This table holds the band gaps for 14 crystals that contain cadmium. None of it is measured: the numbers were computed with HSEsol, using VASP. The atomic positions and cell shapes used here were obtained earlier with PBEsol. We list the mean atomic mass for reference only, since it comes from the formula and not from the calculations.

| crystal | structure | mean atomic mass (u) | band gap (eV) |
|---|---|---|---|
| CdHgTeSe | Pmm2 | 130 | 0.43 |
| Cd3HgSe4 | P-43m | 107 | 0.98 |
| CdHgTeSe | R3m | 130 | 0.31 |
| Li4Cd2GeSnS8 | Pm | 44 | 3.18 |
| MgZn2Cd3Te6 | P3m1 | 105 | 1.64 |
| MgCdC2O6 | R-3 | 26 | 5.62 |
| Ta2Cd2O7 | Fd-3m | 64 | 3.52 |
| RbCdF3 | cubic perovskite | 51 | 5.05 |
| Cd2TeS | R3m | 96 | 0.78 |
| In2Cd3SnO8 | Cm | 58 | 1.38 |
| MgZn2CdTe4 | P3m1 | 97 | 1.75 |
| ZnCdO2 | Pmc2_1 | 52 | 1.46 |
| MgCdAsCl | P-6m2 | 62 | 0.49 |
| CdS | wurtzite | 72 | 2.14 |

There is a rough trend in the table: a higher mean atomic mass mostly comes with a smaller band gap. Take MgZn2Cd3Te6 (mean atomic mass 105 u, band gap 1.64 eV) and MgCdAsCl (mean atomic mass 62 u, band gap 0.49 eV). The first has the higher mean atomic mass, but its band gap is larger, which goes against the trend. We see the same kind of break with Ta2Cd2O7 and ZnCdO2 too. For mean atomic mass, Ta2Cd2O7 has 64 u and ZnCdO2 has 52 u, so the mean atomic mass of Ta2Cd2O7 is higher. For band gap, however, Ta2Cd2O7 has 3.52 eV and ZnCdO2 has 1.46 eV, which means the band gap of Ta2Cd2O7 is larger. Of all the entries, MgCdC2O6 has the largest band gap, at 5.62 eV, and CdHgTeSe (R3m) has the smallest, at 0.31 eV. The 3 crystals that contain selenium have a mean band gap of 0.57 eV. The others average 2.46 eV.